# Computed defect formation energy and maximum gap near the Fermi level for a set of point defects in crystals that contain tellurium

Every value in the table below is a calculated one: Quantum ESPRESSO was used with rVV10 to obtain the defect formation energy and maximum gap near the Fermi level of 12 point defects in crystals that contain tellurium.

| crystal | crystal structure | defect | defect formation energy (eV) | max. gap near the Fermi level (eV) |
|---|---|---|---|---|
| ScGe2SbTe5 | P3m1 | Sc vacancy, cell of 35 atoms | 4.1 | 0.30 |
| WMoTe2Se2 | P-6m2 | Se-on-W antisite, cell of 24 atoms | 3.6 | 0.21 |
| WTeSe | P6_3mc | Se vacancy, cell of 23 atoms | 3.2 | 0.47 |
| WMoTe4 | C2/m | Te vacancy (site 1 of 4), cell of 23 atoms | 2.6 | 0.35 |
| Sc2Ge2Te5 | P-3m1 | Te vacancy (next to 3 Ge and 3 Sc), cell of 35 atoms | 2.3 | 0.43 |
| Ge8Te3Se3S2 | Pm | Se vacancy (site 2 of 3), cell of 31 atoms | 2.2 | 0.30 |
| Ge4TeSeS2 | Pm | Ge-on-Se antisite, cell of 32 atoms | 2.1 | 0.31 |
| Ge2Sb2Te5 | P-3m1 | Te vacancy (next to 3 Ge and 3 Sb), cell of 35 atoms | 1.8 | 0.27 |
| GeSb2Te2Se2 | – | Se vacancy (next to 3 Sb), sheet, cell of 27 atoms | 1.6 | 0.24 |
| Ge4TeSe2S | Pm | Ge vacancy (next to 2 Se and 1 Te), cell of 31 atoms | 1.1 | 0.58 |
| GeBi2Sb2Te7 | P3m1 | Sb-on-Te antisite (site 5 of 7), cell of 36 atoms | 1.0 | 0.27 |
| MoTe2 | P6_3/mmc | H interstitial, cell of 25 atoms | 0.6 | 0.46 |

At one end of the range is the Ge vacancy in Ge4TeSe2S, whose maximum gap near the Fermi level is largest in the table at 0.58 eV, and at the other end is the Se-on-W antisite in WMoTe2Se2, whose maximum gap near the Fermi level is smallest, at 0.21 eV. There is no obvious tendency connecting defect formation energy and maximum gap near the Fermi level in this table, so one cannot be used to guess the other.

The defects are taken as neutral. Their energies are given for atoms exchanged with the pure elements.